Point defects in crystals that contain arsenic, distance to the site's neighbours and change in volume per atom from calculation

Table contents: distance to the site's neighbours and change in volume per atom of 14 point defects in crystals that contain arsenic, from LDA calculations performed with VASP 6.6.1.

```
crystal     crystal structure                      defect  mean distance to neighbours (Å)  change in volume (%)
Al3As2P                  Imm2   C-doped, cell of 30 atoms                             1.98                 −3.63
CuAsN2                  I-42d  Sn-doped, cell of 32 atoms                             2.03                  2.18
B3SbAs2                  P3m1  Si-doped, cell of 24 atoms                             2.05                 −0.67
AlAs                 wurtzite   P-doped, cell of 36 atoms                             2.38                 −0.60
Ga2InSbAs2               P3m1  Zn-doped, cell of 24 atoms                             2.51                 −0.74
Al4InSbAs4               Imm2  Zn-doped, cell of 30 atoms                             2.52                 −0.51
AlInSbAs                 P3m1  Ge-doped, cell of 36 atoms                             2.52                 −1.51
AlGaIn2As4                R3m  Hg-doped, cell of 32 atoms                             2.58                  0.90
Al2InAsP2                P3m1                    12.5% Se                             2.60                  1.22
GaIn7As8                   Pm                    14.3% Sn                             2.64                  1.78
In2AsP                  P-4m2                    6.25% Pb                             2.68                  1.52
GaAl3As4                  R3m  Pb-doped, cell of 32 atoms                             2.70                  2.52
GaAs                     Pa-3                    12.5% Te                             2.70                  4.47
In6As5P                  C222  Sn-doped, cell of 24 atoms                             2.73                  1.72
```

Sn-doped In6As5P has the largest distance to the site's neighbours in the table (2.73 Å), and C-doped Al3As2P has the smallest distance to the site's neighbours (1.98 Å). A larger distance to the site's neighbours is mostly accompanied by a larger change in volume per atom. Compared with Sn-doped CuAsN2, Hg-doped AlGaIn2As4 has a larger distance to the site's neighbours (2.58 Å against 2.03 Å), while its change in volume per atom is smaller (0.90 % against 2.18 %). A second exception is Ge-doped AlInSbAs against P-doped AlAs: the distance to the site's neighbours of Ge-doped AlInSbAs is larger (2.52 Å against 2.38 Å), yet its change in volume per atom is smaller (−1.51 % against −0.60 %).